Comparing densities of states near the Fermi level in crystals of space group R3m

The table below collects the densities of states near the Fermi level for 6 crystals of space group R3m, computed with revPBE in SIESTA 5.4.2. These calculations start from structures relaxed earlier with another method, namely PBEsol. Mean atomic mass is different: there is no calculation behind it, just the chemical formula.

| crystal | DOS within 0.2 eV of the Fermi level (states/eV per atom) | mean atomic mass (u) |
|---|---|---|
| Co3Ni3Pt | 1.23 | 78 |
| GaInCuO4 | 0.80 | 45 |
| HfMoCN | 0.51 | 75 |
| Ta2NbWC4 | 0.34 | 86 |
| HfNbCN | 0.31 | 74 |
| ZrHfCN | 0.25 | 74 |

Nothing in the table has a density of states near the Fermi level above that of Co3Ni3Pt, 1.23 states/eV per atom, or below that of ZrHfCN, 0.25 states/eV per atom. Here the mean atomic mass doesn't say much about the density of states near the Fermi level, and the two don't line up in any clear way. Split the table into the 3 crystals that contain nitrogen and the others, and the mean density of states near the Fermi level is 0.36 states/eV per atom for the first group and 0.79 states/eV per atom for the second.